# Computed density and volume per atom across crystals that contain indium

For 14 crystals that contain indium, the table gives density and volume per atom. The values come from PBE calculations that I run in VASP.

```
crystal         structure  density (g/cm³)  volume per atom (Å³)
InPd5P             P4/mmm            10.12                15.897
Al2GaInN4           I-42m             5.05                12.109
Al4GaIn2N7           Imm2             4.92                12.180
AlGaIn2P4            P3m1             3.97                23.566
Ga3In3Sb5As            Cm             5.35                32.004
ScAlInN3             P2_1             4.68                13.525
In2Ni3Sb2            C2/m             8.35                18.452
Zr4Zn2In2NiPd        Amm2             7.77                19.025
Ga2In4As3N3            Cm             5.89                20.335
Sc2AlInN4            C2/m             5.34                11.175
CeIn2As2            P-3m1             6.42                26.885
In3BP4                 Pm             4.49                22.157
In2CuAgSe4            I-4             5.48                27.151
Al3In          Cu3Au type             4.23                19.220
```

InPd5P has the highest density in the table, 10.12 g/cm³, and AlGaIn2P4 the lowest, 3.97 g/cm³. The density tells you little about the volume per atom here. The two show no clear link in this table. Mean atomic mass divided by volume per atom gives the density. If the mass is in u and the volume in Å³, the factor 1.6605 turns it into g/cm³. Ga3In3Sb5As has a volume per atom of 32.004 Å³ and Sc2AlInN4 one of 11.175 Å³, although their density is almost the same (5.35 g/cm³ and 5.34 g/cm³). Of the crystals in the table, 6 contain aluminium. Their mean density is 4.70 g/cm³, against 6.73 g/cm³ for the others.